This table lists 8 crystals of space group I-4m2 together with their maximum atomic spin moment, density of states near the Fermi level and degree of spin polarisation near the Fermi level, each computed with PBEsol as implemented in SIESTA 5.4.2.

| crystal | max. spin moment of an atom (μB) | DOS within 0.2 eV of the Fermi level (states/eV per atom) | degree of spin polarisation (%) |
|---|---|---|---|
| CaCoNiP2 | 0.37 | 0.75 | 22.3 |
| ZrCoMoSi2 | 0.71 | 0.97 | 26.6 |
| CaCoNiAs2 | 0.56 | 0.80 | 32.2 |
| LaCoCuGe2 | 0.83 | 0.74 | 38.4 |
| FeCoB2 | 1.49 | 0.54 | 45.6 |
| MnFePd2 | 3.78 | 0.71 | 57.3 |
| SrVNiAs2 | 1.15 | 0.47 | 62.0 |
| FePtB2 | 0.82 | 0.60 | 72.7 |

A higher degree of spin polarisation near the Fermi level is, for the most part, accompanied by a lower density of states near the Fermi level. ZrCoMoSi2 and CaCoNiP2 run counter to this tendency. The degree of spin polarisation near the Fermi level of ZrCoMoSi2 (26.6 %) exceeds that of CaCoNiP2 (22.3 %), whereas the density of states near the Fermi level of ZrCoMoSi2 (0.97 states/eV per atom) is higher than that of CaCoNiP2 (0.75 states/eV per atom). Averaged over the 5 crystals that contain cobalt, the density of states near the Fermi level is 0.76 states/eV per atom. For the other crystals the mean is 0.59 states/eV per atom.